# Defect formation energy and gap between filled and empty levels computed for a set of point defects in crystals that contain germanium

Below are the calculated defect formation energy and gap between filled and empty levels of 6 point defects in crystals that contain germanium. The calculations used PBE+D3(BJ) as implemented in Quantum ESPRESSO 7.5.

```
crystal,crystal structure,defect,defect formation energy (eV),gap between filled and empty levels (eV)
GeSn3Se8,P2/m,"Se vacancy (site 1 of 4), cell of 23 atoms",1.3,0.0
GeSn2Se6,C2/m,"F interstitial, cell of 28 atoms",-2.1,0.0
GeSnSe3S,P3m1,"Se-on-Sn antisite, cell of 24 atoms",1.3,0.0
GeS2,P4_2/nmc,"Ge-on-S antisite, cell of 24 atoms",2.5,0.6
Hg2GeO4,Fddd,"O interstitial, cell of 29 atoms",1.7,0.9
Ge2CO2,I-4m2,"O vacancy, cell of 24 atoms",3.5,1.2
```

The 3 crystals that contain selenium have a mean gap between filled and empty levels of 0.0 eV, compared with 0.9 eV for the others. As a rule, though not without exceptions, the gap between filled and empty levels is larger for crystals whose defect formation energy is higher. The comparison of the Ge-on-S antisite in GeS2 with the O interstitial in Hg2GeO4 runs against the tendency: the defect formation energy of the Ge-on-S antisite in GeS2 is higher (2.5 eV against 1.7 eV), whereas its gap between filled and empty levels is smaller (0.6 eV against 0.9 eV). The defects are neutral, and their energies are for atoms exchanged with the pure elements.